Table of formation energy and mean nearest-neighbour distance, crystals that contain tellurium

Listed: formation energy and mean nearest-neighbour distance of 12 crystals that contain tellurium. All values were calculated with PET-OMat-S+D3(BJ) in UPET 0.3.1.

| crystal | structure | formation energy (eV/atom) | mean nearest-neighbour distance (Å) |
|---|---|---|---|
| Zn6Te2Se3S | P3m1 | −0.563 | 2.45 |
| Zn3CdTe2S2 | P3m1 | −0.493 | 2.47 |
| Al4Te2SeS | P3m1 | −0.475 | 2.52 |
| In6Te4Se3S2 | Cm | −0.413 | 2.65 |
| ZnTe | wurtzite | −0.386 | 2.64 |
| LiIn5Te8 | C2 | −0.365 | 2.77 |
| GaAgTeS | I2_12_12_1 | −0.360 | 2.46 |
| GaInTe2 | P3m1 | −0.286 | 2.70 |
| Bi4AsTe2Se2Br | Cm | −0.266 | 2.89 |
| Bi4Sb3AsTe6Se6 | Pm | −0.252 | 2.93 |
| Bi4SbAs3Te6Se6 | Pm | −0.213 | 2.88 |
| Hg3Te2Se | P3m1 | −0.098 | 2.76 |

Crystals with a larger mean nearest-neighbour distance mostly have a higher formation energy as well. In6Te4Se3S2 and GaAgTeS run against this. In6Te4Se3S2 has the larger mean nearest-neighbour distance (2.65 Å against 2.46 Å), but its formation energy, −0.413 eV/atom, is lower than the −0.360 eV/atom of GaAgTeS.

Bi4AsTe2Se2Br and Hg3Te2Se likewise depart from the tendency. The mean nearest-neighbour distance of Bi4AsTe2Se2Br is larger (2.89 Å against 2.76 Å), but its formation energy, at −0.266 eV/atom, is lower than the −0.098 eV/atom of Hg3Te2Se. A mean formation energy of −0.461 eV/atom is found for the 5 crystals that contain sulfur, against −0.267 eV/atom for the rest. For Zn6Te2Se3S and GaAgTeS, the mean nearest-neighbour distances nearly coincide at 2.45 Å and 2.46 Å, whereas the formation energy is −0.563 eV/atom for Zn6Te2Se3S and −0.360 eV/atom for GaAgTeS.

Whether each of these crystals can actually be made is not established by such calculations, and some are known only on paper.